# Maximum atomic spin moment and maximum gap near the Fermi level of point defects in crystals that contain oxygen

Below are 9 point defects in crystals that contain oxygen with their maximum atomic spin moment and maximum gap near the Fermi level. The values come from calculations with LDA, run in SIESTA. The crystal structures were relaxed beforehand with a different method, r2SCAN.

| crystal | crystal structure | defect | max. spin moment of an atom (μB) | max. gap near the Fermi level (eV) |
|---|---|---|---|---|
| Na2MoO4 | spinel | Ta-doped, cell of 56 atoms | 0.20 | 4.2 |
| Mg4ZnO5 | R-3m | Zn vacancy, cell of 39 atoms | 0.23 | 3.8 |
| SrSiO3 | C2/c | Sb-doped, cell of 30 atoms | 0.31 | 2.1 |
| MgZnCdO3 | P2_1/m | Cu-doped, cell of 24 atoms | 0.51 | 0.3 |
| Ba2TaBiO6 | R-3 | W-doped, cell of 40 atoms | 0.55 | 2.0 |
| Mg2HfGeO6 | R3 | Ge vacancy, cell of 39 atoms | 0.58 | 3.5 |
| TaInO4 | P2/c | Ir-doped, cell of 24 atoms | 0.99 | 1.5 |
| MgVO3 | Cmcm | Bi-doped, cell of 40 atoms | 1.01 | 1.5 |
| SrRuP2O8 | C2/m | As-doped, cell of 36 atoms | 1.32 | 1.1 |

The maximum gap near the Fermi level and the maximum atomic spin moment tend to move in opposite directions. A larger maximum gap near the Fermi level mostly goes with a smaller maximum atomic spin moment. Ir-doped TaInO4 is an exception. Its maximum gap near the Fermi level is larger than that of Cu-doped MgZnCdO3 (1.5 eV against 0.3 eV). But its maximum atomic spin moment is larger: 0.99 μB against 0.51 μB. The maximum atomic spin moment is largest for As-doped SrRuP2O8 (1.32 μB) and smallest for Ta-doped Na2MoO4 (0.20 μB).